Here are 11 crystals of four elements. We calculated their minimum direct gaps with r2SCAN+D4, using VASP. We didn't relax the structures in this step. They'd been relaxed with PBE+D3(BJ) before. The mean atomic mass is just the formula, worked out. No calculation needed.

\begin{tabular}{lrrr}
\hline
crystal & structure & minimum direct gap (eV) & mean atomic mass (u) \\
\hline
Bi2Sb4Te3Se6 & C2/m & 0.4 & 117 \\
InSbTe2Se & R3m & 0.2 & 114 \\
Bi2Sb2Te3S3 & Cm & 0.2 & 114 \\
Sb4Te4SeS & Pm & 0.5 & 111 \\
In3TeSeS & Cm & 0.8 & 97 \\
Sb2TeSeS & R3m & 0.6 & 96 \\
AlGa2InSe4 & P3m1 & 1.3 & 75 \\
CuSbBr2F2 & Pmn2\_1 & 1.1 & 64 \\
LiSbBr2F2 & Pmn2\_1 & 3.2 & 54 \\
Al4TeSe2S & P3m1 & 1.9 & 53 \\
AsPN2Cl4 & Cm & 3.4 & 34 \\
\hline
\end{tabular}

Put the mean atomic mass next to the minimum direct gap. Mostly, when one goes up, the other goes down. But look at Bi2Sb4Te3Se6 and InSbTe2Se. Bi2Sb4Te3Se6 has the higher mean atomic mass, 117 u against 114 u. Yet its minimum direct gap is larger: 0.4 eV against 0.2 eV. The mean atomic mass of LiSbBr2F2 is 54 u. For Al4TeSe2S it's 53 u. Almost the same. But the minimum direct gap is 3.2 eV for one and 1.9 eV for the other.